Calculated effective hole mass and ionisation energy for sheets that contain sulfur

This update covers 8 sheets that contain sulfur, with the effective hole mass and ionisation energy of each calculated with PBE in CP2K. The crystal structures were relaxed beforehand with PBE+D3(BJ).

```
crystal             form  hole mass (mₑ)  ionisation energy (eV)
W2SeS3      single layer           0.427                    5.47
HfPt2S6         2 layers           2.657                    5.92
ZrHf3Se4S4  single layer           0.205                    5.83
W2Se3S          2 layers           1.083                    5.12
ZrHf3Se7S   single layer           0.183                    5.73
WSeS        single layer           0.458                    5.29
PtSnSe2S2       2 layers           0.485                    5.35
HfSeS           3 layers           0.219                    5.85
```

None of the other crystals reaches the ionisation energy of HfPt2S6, which is 5.92 eV, and none goes below that of W2Se3S, which is 5.12 eV. The effective hole mass and the ionisation energy don't seem to be connected in any clear way here. The mean ionisation energy is 5.83 eV among the 4 crystals that contain hafnium and 5.31 eV among those that don't.